### Table of density, effective electron mass and effective hole mass for crystals that contain selenium

For 10 crystals that contain selenium, the density, effective electron mass and effective hole mass were calculated with PBEsol, using GPAW 26.7.0, and are given in the following table.

| crystal | density (g/cm³) | electron mass (mₑ) | hole mass (mₑ) |
|---|---|---|---|
| CaZnSeS (P3m1) | 3.462 | 0.19 | 0.5 |
| Mg2Cd2Te2SeS (Pmm2) | 4.557 | 0.14 | 0.3 |
| Zn2Cd2SeS3 (Fmm2) | 4.886 | 0.12 | 0.3 |
| K2SnSe3 (P-1) | 3.680 | 0.33 | 0.8 |
| Zn3CdTe2Se2 (Cmm2) | 5.676 | 0.08 | 0.2 |
| Na2Se3 (Cmc2_1) | 3.972 | 0.31 | 0.5 |
| Rb2Se3 (Cmc2_1) | 4.239 | 0.50 | 1.3 |
| Na3AsSe3 (R3c) | 3.706 | 0.90 | 1.1 |
| Na6AsPSe8 (P-4) | 3.790 | 0.44 | 0.7 |
| Zn2Cd2TeSe3 (Cm) | 5.666 | 0.06 | 0.2 |

With respect to the density, the extremes are Zn3CdTe2Se2 at 5.676 g/cm³ and CaZnSeS at 3.462 g/cm³. A larger effective hole mass goes, as a rule, with a lower density. An exception is Rb2Se3 compared with CaZnSeS. Although Rb2Se3 has the larger effective hole mass, 1.3 mₑ against 0.5 mₑ, its density of 4.239 g/cm³ is higher than the 3.462 g/cm³ of CaZnSeS. Of the crystals listed, 4 contain cadmium. Their mean density is 5.196 g/cm³, while that of the others is 3.808 g/cm³.